The following table reports calculated distance to the site's neighbours, maximum gap near the Fermi level and change in volume per atom for 13 point defects in crystals that contain molybdenum, obtained with PBE+D3(BJ) in the unnamed plane-wave code.

| crystal | crystal structure | defect | mean distance to neighbours (Å) | max. gap near the Fermi level (eV) | change in volume (%) |
|---|---|---|---|---|---|
| WMoS4 | P-6m2 | 11.1% V | 2.34 | 0.78 | -0.68 |
| WMo3Se4S4 | Cm | 8.33% V | 2.39 | 0.69 | -0.67 |
| WMoSe4 | P-6m2 | S-doped, cell of 24 atoms | 2.41 | 0.79 | -0.71 |
| WMo3S8 | Pmm2 | P-doped, cell of 24 atoms | 2.42 | 0.43 | -1.08 |
| WMo3Se3S5 | Pm | Re-doped, cell of 24 atoms | 2.42 | 0.59 | -0.94 |
| MoSeS | R3m | 25% Cl, −3% biaxial strain in the (0001) plane | 2.46 | 0.82 | 1.23 |
| WMoSe2S2 | P3m1 | Cl-doped, −1.5% biaxial strain in the (0001) plane, cell of 24 atoms | 2.48 | 0.55 | 0.25 |
| Mo4Se5S3 | Cm | W-doped, cell of 24 atoms | 2.50 | 0.75 | 0.11 |
| Mo4SeS7 | Cm | 14.3% Cl | 2.53 | 0.45 | 0.85 |
| W3MoS8 | P-6m2 | In-doped, cell of 48 atoms | 2.53 | 0.24 | 1.65 |
| Mo4TeSe4S3 | Cm | Br-doped, cell of 24 atoms | 2.60 | 0.37 | 0.00 |
| Mo4Te3Se2S3 | Cm | 16.7% I | 2.82 | 0.46 | 0.13 |
| MoSe2 | P6_3/mmc | Bi-doped, cell of 24 atoms | 2.86 | 0.57 | 1.87 |

A larger distance to the site's neighbours is, for most of the crystals, accompanied by a larger change in volume per atom. This trend is not without exceptions. Br-doped Mo4TeSe4S3 has a larger distance to the site's neighbours than MoSeS with 25% Cl (2.60 Å against 2.46 Å), yet its change in volume per atom is smaller (0.00 % against 1.23 %). Another deviation is found when P-doped WMo3S8 is compared with WMoS4 with 11.1% V. The larger distance to the site's neighbours belongs to P-doped WMo3S8 (2.42 Å, compared with 2.34 Å for WMoS4 with 11.1% V), but the change in volume per atom of P-doped WMo3S8, -1.08 %, is smaller than that of WMoS4 with 11.1% V, -0.68 %. Averaged over the 7 crystals that contain tungsten, the change in volume per atom is -0.31 %, against 0.70 % for the others. Of all entries, the change in volume per atom is largest for Bi-doped MoSe2, at 1.87 %, and smallest for P-doped WMo3S8, at -1.08 %.